## Density of states near the Fermi level and work function of films that contain nickel

Listed below are 13 films that contain nickel together with their density of states near the Fermi level and work function, each obtained from a PBE calculation in VASP 6.6.1. Each structure had already been relaxed with PBEsol, and these calculations were performed on the resulting geometries.

\begin{tabular}{lrrrr}
\hline
crystal & crystal structure & film & DOS within 0.2 eV of the Fermi level (states/eV per atom) & work function (eV) \\
\hline
FeNi3(111) & Cu3Au type & 6.0 Å & 0.9 & 5.042 \\
CoNiSi4(11-20) & – & 9 Å, Co at the surface & 0.4 & 4.967 \\
CoNiSi2(100) & P2\_1 & 8.8 Å & 0.6 & 4.948 \\
NiPtSiGe(100) & Pmn2\_1 & 3.6 Å & 0.6 & 4.807 \\
AlNi(101) & CsCl type & 12.2 Å & 0.4 & 4.767 \\
NiSi(001) & P2\_13 & 4.5 Å & 0.4 & 4.719 \\
Co2NiCu(100) & I4/mmm & 5.1 Å & 1.3 & 4.705 \\
NiSi2(110) & fluorite & 7.6 Å & 0.3 & 4.595 \\
NiCuAg4Sn2(100) & – & 9 Å, Cu at the surface & 0.5 & 4.577 \\
NiCu(11-20) & R-3m & 6.2 Å & 1.2 & 4.491 \\
HfNiSiGe(010) & P2\_1/m & 7.3 Å & 0.7 & 4.386 \\
YNi2B2C(100) & I4/mmm & 5.3 Å & 0.5 & 4.047 \\
YNi(010) & Pnma & 8.2 Å & 0.8 & 3.386 \\
\hline
\end{tabular}

- The work function and the density of states near the Fermi level do not appear to be related in any consistent way here.
- The largest work function in the table belongs to FeNi3(111) (5.042 eV). The smallest work function belongs to YNi(010) (3.386 eV).
- Although the work function of NiSi(001) (4.719 eV) is close to that of Co2NiCu(100) (4.705 eV), their densities of states near the Fermi level differ markedly: 0.4 states/eV per atom against 1.3 states/eV per atom.
- The 3 crystals that contain cobalt have a mean work function of 4.873 eV, against 4.482 eV for the rest.